### Table of density and volume per atom: crystals that contain indium

The table lists density and volume per atom for 6 crystals that contain indium, calculated with AM05 in VASP 6.6.1.

```
crystal     structure  density (g/cm³)  volume per atom (Å³)
InPd        CsCl type             10.7                  17.1
In2Au    antifluorite             10.1                  23.5
InPd        rock salt              9.4                  19.6
InBi           P4/nmm              9.2                  29.3
InAs      zinc blende              5.5                  28.4
InP       zinc blende              4.7                  25.5
```

The largest volume per atom belongs to InBi (29.3 Å³), the smallest to InPd (CsCl type) (17.1 Å³). Crystals with a higher density mostly have a smaller volume per atom.

InBi and InP break the pattern. The density of InBi is higher (9.2 g/cm³ against 4.7 g/cm³), but its volume per atom is larger (29.3 Å³ against 25.5 Å³). The mean atomic mass explains it. InBi averages 161.9 u per atom against 72.9 u for InP, enough to make it the denser of the two although its volume per atom is larger.